### Calculated volume per atom and density of crystals of space group C2/m

We calculated the volume per atom and density of 17 crystals of space group C2/m with MACE-MPA-0 as implemented in MACE, and the table that follows reports the values obtained.

| crystal | volume per atom (Å³) | density (g/cm³) |
|---|---|---|
| SrScFe4Ge4 | 16.43 | 6.532 |
| Cu2Pt | 13.36 | 13.351 |
| TiAl5 | 16.04 | 3.154 |
| Zr2W3Si4 | 15.77 | 9.903 |
| Si3Ge2 | 21.45 | 3.554 |
| Ca2Mn3O8 | 12.08 | 3.945 |
| Zr2Ta3C5 | 11.85 | 11.005 |
| ScAlCu2O4 | 11.68 | 4.673 |
| NbCuO3 | 15.94 | 4.260 |
| Cu3Pt | 13.06 | 12.265 |
| NaAgO2 | 13.72 | 4.929 |
| CaZnO2 | 12.25 | 4.659 |
| Al6Cu | 15.70 | 3.405 |
| MgZn2Hg2O5 | 12.25 | 8.626 |
| ZrSi3O8 | 9.14 | 4.592 |
| Nb2W3 | 16.82 | 14.559 |
| La2YCu3O6 | 17.51 | 5.162 |

Sorting the crystals by volume per atom does not bring their density into any recognizable order. Throughout, density is taken as the mean atomic mass over the volume per atom. When mass is given in u and volume in Å³, a factor of 1.6605 converts this ratio to g/cm³. A close match in volume per atom between Zr2Ta3C5 and ScAlCu2O4, 11.85 Å³ compared with 11.68 Å³, does not carry over to the density, which is 11.005 g/cm³ for the former and 4.673 g/cm³ for the latter.